Table of minimum optical phonon frequency, lattice parameter a and maximum zone-centre phonon frequency without LO shift for crystals of space group P3m1 that contain carbon

The table lists the minimum optical phonon frequency, lattice parameter a and maximum zone-centre phonon frequency without LO shift of 12 crystals of space group P3m1 that contain carbon, calculated with LDA in VASP. No calculation is needed for the mean atomic mass, which follows from the formula.

```
crystal  mean atomic mass (u)  min. optical phonon at Γ (cm⁻¹)  a (Å)  max. phonon at Γ, no LO shift (cm⁻¹)
HfMoCN                  75.11                            150.1  2.979                                735.48
ZrSi7C8                 23.99                            -51.1  3.109                                919.83
SiPbC2                  64.83                            139.0  3.366                                806.29
HfSiC2                  57.65                            162.3  3.335                                791.72
GePb2C                 124.76                             26.6  4.028                                460.76
HfSi7C8                 29.45                            -42.1  3.108                                924.54
SiSnC2                  42.70                             83.3  3.302                                852.11
In2CS                   68.43                             64.3  3.757                                546.06
Si7PbC8                 31.24                             60.1  3.138                                949.11
Ga2CS                   45.88                             99.9  3.435                                641.16
TiSi3C4                 22.52                            122.1  3.120                                863.97
Si7GeC8                 22.83                             97.6  3.085                                941.21
```

A higher maximum zone-centre phonon frequency without LO shift is, as a rule, accompanied by a smaller lattice parameter a. Si7PbC8 and HfMoCN go against this tendency. The maximum zone-centre phonon frequency without LO shift of Si7PbC8 is higher (949.11 cm⁻¹ against 735.48 cm⁻¹), yet its lattice parameter a is larger: 3.138 Å against 2.979 Å. Of the crystals, 8 contain silicon. Their mean lattice parameter a is 3.195 Å, compared with 3.550 Å for the remainder. GePb2C has the largest lattice parameter a, 4.028 Å, while HfMoCN has the smallest, 2.979 Å. Negative entries in the phonon table denote imaginary frequencies, which show that the structure is not stable in this form.